**Maximum zone-centre phonon frequency without LO shift and effective electron mass for crystals of space group Immm**

6 crystals of space group Immm, each with its maximum zone-centre phonon frequency without LO shift and effective electron mass. The numbers come from my PBE calculations in CP2K 2026.2.

| crystal | max. phonon at Γ, no LO shift (cm⁻¹) | electron mass (mₑ) |
|---|---|---|
| Si2SnCO8 | 921.5 | 0.32 |
| Si2GeSnO8 | 842.1 | 0.27 |
| HfSi2SnO8 | 839.0 | 0.32 |
| TiSi2SnO8 | 811.6 | 1.65 |
| HfTiGe2O8 | 789.3 | 0.41 |
| Sc2InN3 | 528.1 | 0.42 |

The maximum zone-centre phonon frequency without LO shift ranges from 528.1 cm⁻¹ for Sc2InN3 to 921.5 cm⁻¹ for Si2SnCO8. A higher maximum zone-centre phonon frequency without LO shift tends to go with a smaller effective electron mass, though not in every case. One exception: Si2SnCO8 has a higher maximum zone-centre phonon frequency without LO shift than Si2GeSnO8, 921.5 cm⁻¹ against 842.1 cm⁻¹, but its effective electron mass is larger, 0.32 mₑ against 0.27 mₑ.